## Calculated values of band gap, density and mean nearest-neighbour distance for crystals that contain sulfur

For 8 crystals that contain sulfur, the band gap, density and mean nearest-neighbour distance were calculated with PBE, using Quantum ESPRESSO. The results are collected in the following table. The column with the mean atomic mass did not come from the calculations but from the formulas.

| crystal | structure | mean atomic mass (u) | band gap (eV) | density (g/cm³) | mean nearest-neighbour distance (Å) |
|---|---|---|---|---|---|
| W4CS | I-4m2 | 129.91 | 0.00 | 15.29 | 2.201 |
| Zn2Hg3PbS6 | P3m1 | 94.34 | 0.22 | 6.09 | 2.500 |
| RuPbS4 | Cmmm | 72.75 | 0.00 | 5.32 | 2.416 |
| GeSn2S3 | P-3m1 | 67.70 | 0.00 | 4.82 | 2.836 |
| YZrS2 | R-3m | 61.06 | 0.00 | 5.24 | 2.666 |
| Li2ZnSnS4 | I-42m | 40.78 | 1.71 | 3.12 | 2.397 |
| Be4TeS7 | F-43m | 32.34 | 0.00 | 2.65 | 2.136 |
| Ti2SN2 | Cmc2_1 | 31.16 | 1.30 | 2.79 | 1.984 |

Crystals with a higher density tended to have a higher mean atomic mass as well. An exception was found in YZrS2 and GeSn2S3. Although the density was higher for YZrS2 (5.24 g/cm³) than for GeSn2S3 (4.82 g/cm³), the mean atomic mass of YZrS2 was lower: 61.06 u against 67.70 u. GeSn2S3 turned out less dense than YZrS2 despite its heavier atoms, because they took up more room. The volumes per atom were 23.3 Å³ and 19.4 Å³, and since density is mass over volume per atom, this accounted for the result. Among the crystals of the table, W4CS had the highest density, at 15.29 g/cm³, and Be4TeS7 the lowest, at 2.65 g/cm³.